Calculated density, volume per atom and formation energy of crystals of four elements

In the table that follows, 7 crystals of four elements are listed together with their density, volume per atom and formation energy. These values were not measured but calculated, with PBEsol in VASP. Unlike the other columns, the mean atomic mass was not calculated but taken from the chemical formula.

| crystal | structure | density (g/cm³) | mean atomic mass (u) | volume per atom (Å³) | formation energy (eV/atom) |
|---|---|---|---|---|---|
| K2Li2I2O | I4/mmm | 2.99 | 51.7 | 28.67 | -1.45 |
| NaScZn4As4 | P2/m | 5.45 | 62.9 | 19.17 | -0.45 |
| LaCeCo2Si2 | P4mm | 6.86 | 75.5 | 18.27 | -0.69 |
| Ga3InBi2N6 | P31m | 7.78 | 68.8 | 14.70 | 0.10 |
| Ba2TiNbO6 | P4/mmm | 6.46 | 51.1 | 13.15 | -3.11 |
| HfZnCu2O4 | P-3m1 | 7.27 | 54.4 | 12.41 | -1.50 |
| AlAuRu3B7 | Pm | 8.30 | 50.2 | 10.05 | -0.05 |

The highest density in the table was that of AlAuRu3B7, 8.30 g/cm³, and the lowest was that of K2Li2I2O, 2.99 g/cm³. Crystals with a higher density tended to have a smaller volume per atom. This did not hold for LaCeCo2Si2 and Ba2TiNbO6. The density of LaCeCo2Si2 was higher (6.86 g/cm³ against 6.46 g/cm³), while its volume per atom was larger (18.27 Å³ against 13.15 Å³). The higher density of LaCeCo2Si2 came from its heavier atoms. Their mean mass of 75.5 u exceeded the 51.1 u of Ba2TiNbO6 by enough to outweigh the larger volume per atom of LaCeCo2Si2, as density is the mean atomic mass divided by that volume. The 3 crystals that contain oxygen had a mean density of 5.57 g/cm³, the others one of 7.10 g/cm³.